**Results for point defects in crystals that contain molybdenum: maximum atomic spin moment, maximum gap near the Fermi level and defect formation energy**

Calculated values of maximum atomic spin moment, maximum gap near the Fermi level and defect formation energy for 7 point defects in crystals that contain molybdenum are given below. All runs used PBE in VASP.

<table>
<tr><th>crystal</th><th>crystal structure</th><th>defect</th><th>max. spin moment of an atom (μB)</th><th>max. gap near the Fermi level (eV)</th><th>defect formation energy (eV)</th></tr>
<tr><td>CdMoSnO6</td><td>P312</td><td>H interstitial, cell of 28 atoms</td><td>0.312</td><td>1.851</td><td>-0.808</td></tr>
<tr><td>TiMoBi2O8</td><td>C2</td><td>Ti-on-Bi antisite (site 2 of 2), cell of 24 atoms</td><td>0.519</td><td>1.776</td><td>-2.927</td></tr>
<tr><td>WMoO6</td><td>P4mm</td><td>W vacancy, cell of 31 atoms</td><td>0.002</td><td>1.726</td><td>17.924</td></tr>
<tr><td>Ba2CaMoO6</td><td>I4/m</td><td>Mo vacancy, cell of 39 atoms</td><td>0.775</td><td>1.547</td><td>16.974</td></tr>
<tr><td>KAlMo2O8</td><td>P-3m1</td><td>Mo vacancy, cell of 35 atoms</td><td>0.715</td><td>0.887</td><td>12.100</td></tr>
<tr><td>WMo2Se4S2</td><td>–</td><td>W-on-Se antisite (next to 1 Mo and 2 W), sheet, cell of 27 atoms</td><td>1.124</td><td>0.671</td><td>6.154</td></tr>
<tr><td>MoS2</td><td>–</td><td>Mo-on-S antisite, sheet, cell of 36 atoms</td><td>1.736</td><td>0.658</td><td>3.878</td></tr>
</table>

A larger maximum atomic spin moment tended to go with a smaller maximum gap near the Fermi level in this table. One case ran the other way: the H interstitial in CdMoSnO6, with the larger maximum atomic spin moment (0.312 μB against 0.002 μB for the W vacancy in WMoO6), had a maximum gap near the Fermi level of 1.851 eV, larger than the 1.726 eV of the W vacancy in WMoO6. At the top of the range for maximum gap near the Fermi level stood the H interstitial in CdMoSnO6 with 1.851 eV, and at the bottom stood the Mo-on-S antisite in MoS2 with 0.658 eV. The defects were neutral. Their energies were taken with atoms exchanged with the pure elements.